Tabulated volume per atom, density, band gap and effective electron mass of crystals of space group Fm-3m

This memo reports the volume per atom, density, band gap and effective electron mass of 11 crystals of space group Fm-3m. All values were calculated with PBE using VASP.

```
crystal     volume per atom (Å³)  density (g/cm³)  band gap (eV)  electron mass (mₑ)
Rb3Sb                     45.111              3.5           0.42                0.09
Cs2AgSbBr6                36.715              4.4           0.88                0.27
Ag2SeBr6                  29.639              4.8           0.94                0.27
Cs2CdHgF6                 19.685              5.8           1.75                0.40
Cs2RbYCl6                 38.609              2.8           4.96                0.44
AsF3                      10.051              5.4           2.25                0.45
ScPb2BiO6                 14.626              8.7           1.76                0.45
Cs2KInF6                  21.036              4.2           5.47                0.57
Cs2TlMoF6                 21.774              5.2           1.84                0.59
FePb2H6                   11.284              7.8           0.84                0.68
Rb2PdCl6                  29.309              3.1           1.29                0.86
```

The data indicate that density and volume per atom tend to move in opposite directions. A higher density is mostly accompanied by a smaller volume per atom. This does not hold for Cs2AgSbBr6 and Rb2PdCl6. The density is 4.4 g/cm³ for Cs2AgSbBr6 and 3.1 g/cm³ for Rb2PdCl6, whereas the volume per atom is 36.715 Å³ for Cs2AgSbBr6 and 29.309 Å³ for Rb2PdCl6, so that the volume per atom of Cs2AgSbBr6 is larger. A larger volume per atom would by itself make Cs2AgSbBr6 less dense than Rb2PdCl6. Its atoms, however, are heavier on average (97.5 u against 54.5 u), and this accounts for its higher density. A second exception is given by Ag2SeBr6 and Cs2KInF6. Of the two, the higher density belongs to Ag2SeBr6 (4.8 g/cm³, against 4.2 g/cm³ for Cs2KInF6), while its volume per atom of 29.639 Å³ is nonetheless larger than the 21.036 Å³ of Cs2KInF6. Ag2SeBr6 is denser than Cs2KInF6 although it has the larger volume per atom. The reason is that its atoms are heavier on average, with a mean atomic mass of 86.0 u against 53.4 u. For the 3 crystals in the table that contain rubidium, the mean density amounts to 3.1 g/cm³. The remaining crystals average 5.8 g/cm³.